# Films with (111) faces that contain chlorine and their ionisation energy, mean nearest-neighbour distance and band gap

The table below lists the ionisation energy, mean nearest-neighbour distance and band gap of 10 films with (111) faces that contain chlorine, calculated with PBE in GPAW 26.7.0.

| crystal | crystal structure | film | ionisation energy (eV) | mean nearest-neighbour distance (Å) | band gap (eV) |
|---|---|---|---|---|---|
| Si3Cl(111) | – | 10 Å, H-capped, Cl at the surface | 5.773 | 2.22 | 0.97 |
| Si4Cl(111) | – | 13 Å, H-capped, Cl at the surface | 5.708 | 2.25 | 0.87 |
| K2PdCl6(111) | Fm-3m | 5.7 Å | 6.868 | 2.55 | 1.48 |
| Sr3Cl2F4(111) | – | 10 Å, Cl at the surface | 8.590 | 2.61 | 5.37 |
| Rb2TiCl6(111) | Fm-3m | 17.7 Å | 6.704 | 2.63 | 2.21 |
| Rb2TeCl6(111) | Fm-3m | 18.3 Å | 6.235 | 2.80 | 2.68 |
| Cs2TeCl6(111) | Fm-3m | 6.2 Å | 6.131 | 2.81 | 2.85 |
| Cs2PbCl6(111) | Fm-3m | 12.5 Å | 6.954 | 2.83 | 1.58 |
| CaCl2(111) | fluorite | 7.6 Å | 7.378 | 2.91 | 5.13 |
| BaCl2(111) | fluorite | 8.5 Å | 7.078 | 3.17 | 5.30 |

Among these crystals, the largest mean nearest-neighbour distance belongs to BaCl2(111), at 3.17 Å, and the smallest to Si3Cl(111), at 2.22 Å. There is a tendency for the mean nearest-neighbour distance to be larger where the band gap is larger. For Sr3Cl2F4(111) and Cs2PbCl6(111), the tendency is reversed. Although Sr3Cl2F4(111) has the larger band gap (5.37 eV against 1.58 eV), its mean nearest-neighbour distance of 2.61 Å is smaller than that of Cs2PbCl6(111), 2.83 Å.